Values of maximum zone-centre phonon frequency without LO shift, mean nearest-neighbour distance and minimum optical phonon frequency for 9 crystals of three elements follow. They were calculated with CHGNet 0.3.0 in the chgnet package.

```
crystal,structure,"max. phonon at Γ, no LO shift (cm⁻¹)",mean nearest-neighbour distance (Å),min. optical phonon at Γ (cm⁻¹)
GdPtSb,half-Heusler,98.8,2.88,85
GaInSb2,R3m,146.9,2.74,25
CeSO,half-Heusler,273.1,2.65,76
Zn2TeSe,R3m,165.9,2.54,37
Ga4As3P,Pmm2,255.5,2.42,39
ZrWO4,P2/c,746.7,2.07,73
TaNbO4,Cmmm,473.2,2.03,44
TiSiC2,P6_3mc,831.1,1.92,-53
HfMoO5,I4mm,912.7,1.88,-144
```

Of all entries, HfMoO5 has the highest maximum zone-centre phonon frequency without LO shift and GdPtSb the lowest maximum zone-centre phonon frequency without LO shift, at 912.7 cm⁻¹ and 98.8 cm⁻¹. Where the mean nearest-neighbour distance is larger, the maximum zone-centre phonon frequency without LO shift is mostly lower. The trend does not hold for CeSO and Zn2TeSe. CeSO has the larger mean nearest-neighbour distance, 2.65 Å against 2.54 Å, but its maximum zone-centre phonon frequency without LO shift is higher, 273.1 cm⁻¹ against 165.9 cm⁻¹. The 4 crystals that contain oxygen have a mean maximum zone-centre phonon frequency without LO shift of 601.4 cm⁻¹, the others one of 299.6 cm⁻¹. Imaginary frequencies are listed as negative numbers. Where one appears, the structure is not stable in this form.